Below are 9 crystals of three elements with their density, maximum atomic spin moment and volume per atom. The values come from calculations with r2SCAN, run in the unnamed plane-wave code.

| crystal | density (g/cm³) | max. spin moment of an atom (μB) | volume per atom (Å³) |
|---|---|---|---|
| Gd2CuO4 (I4/mmm) | 8.2 | 6.85 | 12.757 |
| GdSiO (R-3m) | 6.3 | 6.84 | 17.811 |
| LaFeO3 (R-3c) | 6.6 | 3.92 | 12.215 |
| NdSiO (R-3m) | 5.5 | 2.91 | 18.842 |
| Nd2CuO4 (I4/mmm) | 7.5 | 2.82 | 13.165 |
| CdCoO2 (P4/nmm) | 7.4 | 2.50 | 11.366 |
| Hf3VN4 (Pm-3m) | 11.9 | 1.93 | 11.197 |
| Ti3VS8 (Immm) | 3.2 | 1.18 | 19.205 |
| Ce2CuO4 (I4/mmm) | 7.2 | 0.66 | 13.352 |

Gd2CuO4 has the largest maximum atomic spin moment in the table, 6.85 μB. Ce2CuO4 has the smallest maximum atomic spin moment, 0.66 μB. The maximum atomic spin moment and the volume per atom show no clear relation here. For maximum atomic spin moment, Gd2CuO4 and GdSiO are close, at 6.85 μB and 6.84 μB. For volume per atom they are far apart, at 12.757 Å³ and 17.811 Å³.